Films with (100) faces: electron affinity and mean nearest-neighbour distance

For 12 films with (100) faces, the table gives the electron affinity and mean nearest-neighbour distance as calculated with PBEsol in VASP 6.6.1.

```
crystal	crystal structure	film	electron affinity (eV)	mean nearest-neighbour distance (Å)
Be4CdSe5(100)	I-4m2	5.6 Å	4.349	2.234
LiCuO2(100)	C2/m	12.5 Å	5.828	1.892
AlB2PN2(100)	Imm2	6.7 Å	4.147	1.661
InAlN2(100)	Pmn2_1	4.9 Å	4.471	1.901
AlIn2Cu3O6(100)	C2/m	10.1 Å	4.659	1.882
In5P3N2(100)	Imm2	7.8 Å	4.385	2.275
SnO2(100)	P4_2/mnm	7.2 Å	6.389	2.031
AlGa2N3(100)	Cmc2_1	4.7 Å	4.076	1.854
NaNO2(100)	Imm2	7.1 Å	3.232	1.540
Sc3AlN4(100)	I4/mmm	8.8 Å	3.242	2.099
TiSnO4(100)	I-4m2	7.7 Å	4.414	1.916
NaAlSi(100)	P4/nmm	8.2 Å	3.284	2.688
```

The electron affinity does not follow the mean nearest-neighbour distance in any clear way across these crystals. The mean nearest-neighbour distance is largest for NaAlSi(100) and smallest for NaNO2(100): 2.688 Å against 1.540 Å. Compare LiCuO2(100) and InAlN2(100). Their mean nearest-neighbour distance nearly matches (1.892 Å, 1.901 Å), while the electron affinity clearly differs (5.828 eV, 4.471 eV).